## Calculated volume per atom and lattice parameter c for crystals of space group I-42d that contain phosphorus

This table gives calculated values of the volume per atom and lattice parameter c for 6 crystals of space group I-42d that contain phosphorus, obtained with optB88-vdW in SIESTA 5.4.2.

| crystal | volume per atom (Å³) | c (Å) |
|---|---|---|
| CuSiP2 | 18.59 | 10.383 |
| ZnSiP2 | 19.75 | 10.618 |
| SiSnP2 | 22.68 | 8.091 |
| CdGeP2 | 23.65 | 11.081 |
| CdSnP2 | 26.70 | 11.828 |
| CdPbP2 | 28.36 | 12.206 |

As a rule, a larger lattice parameter c goes with a larger volume per atom, though not in every case. Compare CuSiP2 (lattice parameter c 10.383 Å, volume per atom 18.59 Å³) with SiSnP2 (lattice parameter c 8.091 Å, volume per atom 22.68 Å³). The lattice parameter c is larger for CuSiP2, but the volume per atom is smaller, contrary to the tendency. Averaged over the 3 crystals that contain cadmium, the lattice parameter c is 11.705 Å, compared with 9.697 Å for the rest.